We calculated densities of states near the Fermi level for 13 crystals that contain indium. The runs used PBEsol in FLEUR MaX-R8.1. Results are in the table. All geometries come from a prior relaxation with PBE. Note on the mass column: it is taken from the formula and was not calculated.

```
crystal     structure  DOS within 0.2 eV of the Fermi level (states/eV per atom)  mean atomic mass (u)
LiInPCl         P-6m2                                                       0.89                    47
InCuO2           P3m1                                                       0.45                    53
In2O            Pn-3m                                                       0.56                    82
GaInSbAs         P3m1                                                       0.12                    95
InCuAgSn           Pm                                                       0.37                   101
In2CuSn          P3m1                                                       0.46                   103
InCuSn2         P-6m2                                                       0.47                   104
InAg2Sb          Pmma                                                       0.38                   113
Sr2GaIn2Pb       P3m1                                                       0.54                   114
BaZrIn3Sn3       P4mm                                                       0.61                   116
InTe        rock salt                                                       0.50                   121
Ga2InBi3        I-4m2                                                       0.15                   147
InAu        rock salt                                                       0.36                   156
```

No clear link between the density of states near the Fermi level and the mean atomic mass appears in these results. For crystals that contain gallium (3 of them), the average density of states near the Fermi level is 0.27 states/eV per atom. For the others it is 0.51 states/eV per atom. The density of states near the Fermi level ranges from 0.12 states/eV per atom for GaInSbAs to 0.89 states/eV per atom for LiInPCl.